# Exercise: change in volume per atom, distance to the site's neighbours and maximum gap near the Fermi level across point defects in crystals that contain silicon

The table below lists the calculated change in volume per atom, distance to the site's neighbours and maximum gap near the Fermi level of 8 point defects in crystals that contain silicon, obtained with PBE in CP2K.

```
crystal,crystal structure,defect,change in volume (%),mean distance to neighbours (Å),max. gap near the Fermi level (eV)
Si3N4,I-43d,12.5% O,1.939,1.8337,3.211
Si3Ge3N8,Pm,6.25% O,1.514,1.8912,1.878
ZrSiC2,P6_3mc,"Al-doped, cell of 32 atoms",0.900,2.0768,0.870
Ru2Si3,P-4c2,12.5% Co,-1.663,2.3773,0.585
Si3Ge,Cmcm,4.17% P,-0.529,2.3961,0.453
Si2Ge,P3m1,"Al-doped, cell of 24 atoms",0.577,2.4394,0.421
Si5Ge,P3m1,"As-doped, cell of 36 atoms",-0.172,2.4427,0.508
SiGe,zinc blende,3.7% Bi,2.035,2.7142,0.411
```

At the top of the range stands Si3N4 with 12.5% O, with a maximum gap near the Fermi level of 3.211 eV. At the bottom stands SiGe with 3.7% Bi, with 0.411 eV. Next, set distance to the site's neighbours against maximum gap near the Fermi level. On the whole, the crystals with a larger distance to the site's neighbours are those with a smaller maximum gap near the Fermi level. As-doped Si5Ge runs against this trend. Its distance to the site's neighbours is larger than that of Si3Ge with 4.17% P (2.4427 Å against 2.3961 Å), yet its maximum gap near the Fermi level is larger (0.508 eV against 0.453 eV).